In this exercise we look at 6 point defects in crystals that contain ruthenium. For each one, the distance to the site's neighbours, gap between filled and empty levels and change in volume per atom were calculated with r2SCAN+rVV10, using the unnamed code.

```
crystal     crystal structure                      defect  mean distance to neighbours (Å)  gap between filled and empty levels (eV)  change in volume (%)
RuS2                     Pa-3  Se-doped, cell of 48 atoms                             2.37                                     0.808                 0.603
RuP2                     Pnnm  Mn-doped, cell of 24 atoms                             2.32                                     0.224                -0.987
Ba3NaRu2O9           P6_3/mmc  La-doped, cell of 30 atoms                             2.87                                     0.000                -3.071
NiRuSi2                  P2_1                    12.5% Ir                             2.64                                     0.000                 0.148
RuSi                    P2_13                    12.5% Fe                             2.64                                     0.261                -1.991
NiRuSiGe                 P2_1                      25% Au                             2.73                                     0.000                 3.030
```

Now compare gap between filled and empty levels with distance to the site's neighbours. On the whole, the crystals with a larger gap between filled and empty levels are the ones whose distance to the site's neighbours is smaller. Compare Se-doped RuS2 and Mn-doped RuP2. Se-doped RuS2 has the larger gap between filled and empty levels, 0.808 eV against 0.224 eV. But its distance to the site's neighbours, 2.37 Å, is larger than the 2.32 Å of Mn-doped RuP2.